Table of maximum atomic spin moment and gap between filled and empty levels for point defects in crystals that contain fluorine

The table below lists the maximum atomic spin moment and gap between filled and empty levels of 6 point defects in crystals that contain fluorine. I calculated all values with PBE in ABINIT 10.8.3.

| crystal | crystal structure | defect | max. spin moment of an atom (μB) | gap between filled and empty levels (eV) |
|---|---|---|---|---|
| AlF3 | ReO3 type | F vacancy, cell of 31 atoms | 0.1 | 1.19 |
| BaSrF4 | R-3m | K-doped, cell of 24 atoms | 0.1 | 0.00 |
| BeF2 | P3_121 | 16.7% Li | 0.2 | 0.00 |
| SrCaF4 | P4/mmm | Bi-doped, cell of 24 atoms | 0.3 | 0.80 |
| BaMgCl2F2 | Cm | Se-doped, cell of 24 atoms | 0.3 | 0.53 |
| SnF2 | P4_12_12 | In-doped, cell of 24 atoms | 0.4 | 0.40 |

The gap between filled and empty levels and the maximum atomic spin moment do not appear to be related in any clear way here.